### Computed mean nearest-neighbour distance, effective electron mass, effective hole mass and band gap of crystals of 5 elements

This table holds calculated values, not measured ones: the mean nearest-neighbour distance, effective electron mass, effective hole mass and band gap of 9 crystals of 5 elements, obtained with PBEsol in VASP. Calculations of this kind do not show whether all of these crystals can be made, and some of them exist only on paper.

```
crystal              mean nearest-neighbour distance (Å)  electron mass (mₑ)  hole mass (mₑ)  band gap (eV)
MgAl3GaCdO8 (R3m)                                 1.9491                0.31             1.2          3.115
BaCSIN (P2_1/m)                                   2.0684                1.13             0.9          3.312
Mg2Zn4Ga3InO12 (Pm)                               1.9560                0.20             0.9          0.863
Al2GaInSeS5 (Pm)                                  2.2957                0.36             0.7          0.826
Ba3Al3SiGe2H3 (R3)                                2.1451                0.24             0.7          0.646
Y2Sc2AlGaN6 (C2)                                  2.1724                0.31             0.4          0.698
BaSrCa2Sb2O (Imm2)                                2.7774                0.17             0.2          0.604
CsRbSnPbCl6 (P2/m)                                2.9211                0.24             0.2          1.409
Ag2HgSiTe3S (Cm)                                  2.4507                0.09             0.1          0.313
```

On the whole, the band gap is larger where the effective electron mass is larger, though not in every case. Compare Al2GaInSeS5 with CsRbSnPbCl6. Although Al2GaInSeS5 has the larger effective electron mass, 0.36 mₑ against 0.24 mₑ, its band gap of 0.826 eV is smaller than that of CsRbSnPbCl6, 1.409 eV. The tendency is likewise broken by Y2Sc2AlGaN6 and Mg2Zn4Ga3InO12: the effective electron mass is larger for Y2Sc2AlGaN6 (0.31 mₑ) than for Mg2Zn4Ga3InO12 (0.20 mₑ), but the band gap is smaller for Y2Sc2AlGaN6 (0.698 eV) than for Mg2Zn4Ga3InO12 (0.863 eV). I find the largest effective electron mass for BaCSIN, 1.13 mₑ, and the smallest for Ag2HgSiTe3S, 0.09 mₑ. The mean effective electron mass is 0.53 mₑ for the 3 crystals that contain sulfur and 0.24 mₑ for all other crystals here.